Formation energy, volume per atom and density of crystals of four elements

This table covers 9 crystals of four elements. For each one it gives the formation energy, volume per atom and density. We calculated these with MACE-MPA-0, using MACE 0.3.16.

| crystal | formation energy (eV/atom) | volume per atom (Å³) | density (g/cm³) |
|---|---|---|---|
| GaIn2SbAs2 (P3m1) | -0.18 | 29.957 | 5.275 |
| AlAgPbTe4 (I-4) | -0.22 | 35.572 | 5.685 |
| TiVSi2Ge2 (C2) | -0.37 | 14.339 | 5.795 |
| ZrNbCN (P4mm) | -1.04 | 11.941 | 7.306 |
| Hf3Si2GeN8 (Pm) | -1.08 | 13.700 | 6.721 |
| TaPbAsO6 (P312) | -2.04 | 14.341 | 7.193 |
| GaPbBO4 (Pnma) | -2.07 | 12.977 | 6.429 |
| Y2ScInO6 (R3) | -3.18 | 13.690 | 5.259 |
| Sr2HfSiO6 (Fm-3m) | -3.27 | 11.805 | 6.721 |

The highest formation energy belongs to GaIn2SbAs2, with -0.18 eV/atom. The lowest formation energy belongs to Sr2HfSiO6, with -3.27 eV/atom. The volume per atom and the formation energy tend to rise together. A crystal with a larger volume per atom usually has a higher formation energy too. An exception is TaPbAsO6. Its volume per atom is larger than that of ZrNbCN, at 14.341 Å³ against 11.941 Å³. Its formation energy is lower, though, at -2.04 eV/atom against -1.04 eV/atom. Taking only the 4 crystals that contain oxygen, the mean formation energy is -2.64 eV/atom. Taking all the others, it is -0.58 eV/atom. A similar volume per atom does not mean a similar formation energy. ZrNbCN and Sr2HfSiO6 have 11.941 Å³ and 11.805 Å³ for volume per atom. For formation energy they have -1.04 eV/atom and -3.27 eV/atom.

We cannot tell from these calculations whether every crystal here can be made. Some are only on paper.